Using MACE 0.3.16 with MACE-MPA-0+D3(BJ), we calculated the estimated Vickers hardness and elastic constant C13 of 12 crystals that contain aluminium. The table summarizes the values.

| crystal | estimated Vickers hardness (GPa) | C13 (GPa) |
|---|---|---|
| Al2GaInN4 (P-4m2) | 14 | 145 |
| InAlN2 (P3m1) | 11 | 89 |
| AlGa4Sb5 (I-4m2) | 4 | 46 |
| InAlSb2 (P-4m2) | 3 | 44 |
| AlGaInSb3 (P3m1) | 3 | 31 |
| AlGaIn3Sb5 (R3m) | 3 | 28 |
| GaAlN2 (P3m1) | 16 | 78 |
| AlBN2 (P3m1) | 20 | 89 |
| Al2AsP (R3m) | 6 | 61 |
| Al4InSb4P (I-4) | 4 | 49 |
| AlGaIn3N5 (R3m) | 8 | 75 |
| Al6SbAs5 (P3m1) | 5 | 55 |

In most cases, a higher estimated Vickers hardness goes together with a higher elastic constant C13. One exception: GaAlN2 has a higher estimated Vickers hardness than InAlN2 (16 GPa against 11 GPa), while the elastic constant C13 of GaAlN2 is lower (78 GPa against 89 GPa).

The 5 crystals that contain nitrogen have a mean elastic constant C13 of 95 GPa. For the others, the mean is 45 GPa. The highest elastic constant C13 in the table belongs to Al2GaInN4 (145 GPa), and the lowest belongs to AlGaIn3Sb5 (28 GPa).